Calculated with r2SCAN in VASP, the maximum atomic spin moments of 20 crystals of space group I422 that contain fluorine are set out below. Each structure had first been relaxed with PBE+U. The column of mean atomic mass follows directly from each formula rather than from the calculations.

```
crystal    max. spin moment of an atom (μB)  mean atomic mass (u)
MgCo2F8                                3.15                 26.74
CdNi2F8                                1.00                 34.71
SrNi2F8                                1.00                 32.45
LiYCo2F8                               2.77                 30.47
BaFe2F8                                4.26                 36.45
CdFe2F8                                4.27                 34.19
NaLuCo2F8                              2.77                 38.98
SrLiMn2F8                              4.21                 29.70
SrFe2F8                                4.26                 31.94
KLuMn2F8                               4.61                 39.66
BaCr2F8                                2.90                 35.76
CaNi2F8                                1.00                 28.13
Fe2PbF8                                4.26                 42.81
MgFe2F8                                4.28                 26.18
MgNi2F8                                0.99                 26.70
CaFe2F8                                4.27                 27.61
YTlNi2F8                               1.77                 46.89
KLuCo2F8                               2.77                 40.33
CaCr2F8                                2.91                 26.91
NaLuNi2F8                              1.77                 38.94
```

In this table the mean atomic mass and the maximum atomic spin moment show no clear relation. Taking the 6 crystals that contain nickel separately gives a mean maximum atomic spin moment of 1.25 μB, while the remaining crystals average 3.69 μB. Compare NaLuCo2F8 and KLuMn2F8: the mean atomic mass differs little (38.98 u against 39.66 u), while the maximum atomic spin moment differs markedly (2.77 μB against 4.61 μB).